The following table gives calculated values for 12 crystals that contain magnesium: the bulk modulus, volume per atom and maximum zone-centre phonon frequency without LO shift, obtained with MACE-MPA-0 in MACE. Note on the mass column: these values follow from the formulas and are not calculated results.

```
crystal	bulk modulus (GPa)	mean atomic mass (u)	volume per atom (Å³)	max. phonon at Γ, no LO shift (cm⁻¹)
Mg10AlAs (Amm2)	43.58	29	21.71	232.1
Mg2Zn2CdS5 (Imm2)	60.10	45	22.53	370.3
Mg5HgO6 (P2/m)	139.36	35	10.51	576.7
Mg2SiGeN4 (Pc)	155.71	26	11.52	839.5
KMgBO3 (P6_3/mmc)	93.39	20	11.36	1112.3
MgZnCdO3 (Imm2)	104.88	42	13.71	534.1
Mg4SiGeO8 (P3m1)	107.22	23	11.12	894.3
MgZnSnO4 (Pmma)	135.25	39	12.03	681.9
Sr2MgBiO6 (Fm-3m)	98.98	50	14.37	666.8
Mg2PCl (P-6m2)	52.57	29	22.82	305.5
Mg3Hg5O8 (Pm)	86.11	75	15.81	529.8
Mg5Te4Se (R3m)	39.07	71	32.73	276.5
```

There is a general trend in the table. When the volume per atom is larger, the bulk modulus is in most cases lower. Not every pair follows the tendency. Mg2SiGeN4 has the larger volume per atom (11.52 Å³, compared with 11.12 Å³ for Mg4SiGeO8), yet its bulk modulus is higher (155.71 GPa, compared with 107.22 GPa). The tendency is broken once more by MgZnCdO3 and KMgBO3. For MgZnCdO3 we find a volume per atom of 13.71 Å³, and for KMgBO3 one of 11.36 Å³, so MgZnCdO3 has the larger volume per atom. Its bulk modulus, however, is 104.88 GPa and therefore higher than the 93.39 GPa found for KMgBO3. A mean bulk modulus of 109.31 GPa is found for the 7 crystals that contain oxygen, against 70.21 GPa for the remaining ones.